**Computed band gaps of crystals of two elements**

We calculated the band gaps of 11 crystals of two elements with GLLB-SC, using GPAW, and collected the results in the table below. All calculations start from structures relaxed with r2SCAN+D3(BJ). The mean atomic mass in the table comes straight from the formula, not from the calculations.

```
crystal  structure  mean atomic mass (u)  band gap (eV)
SnBr4        P-43m                  87.7          3.852
ZrF4          Ccce                  33.4         10.105
WS2       P6_3/mmc                  82.7          1.548
Li2S        rutile                  15.3          5.492
SnF4        I4/mmm                  38.9          6.861
BeCl2         Ibam                  26.6         10.414
AsF5      P6_3/mmc                  28.3          8.720
HgF         I4/mmm                 109.8          1.840
HgBr        I4/mmm                 140.2          2.974
CS2         rutile                  25.4          4.446
ZrBr4         P2/c                  82.2          4.698
```

The largest band gap in the table belongs to BeCl2 (10.414 eV), and the smallest to WS2 (1.548 eV). On the whole, the mean atomic mass goes down as the band gap goes up: where the band gap is larger, the mean atomic mass is mostly lower.

The trend does not hold for ZrF4 and Li2S. The band gap is 10.105 eV for ZrF4 and 5.492 eV for Li2S, while the mean atomic mass is 33.4 u for ZrF4, which is higher than the 15.3 u of Li2S. Likewise, SnF4 has a larger band gap than CS2 (6.861 eV vs. 4.446 eV) but a mean atomic mass that is higher (38.9 u vs. 25.4 u).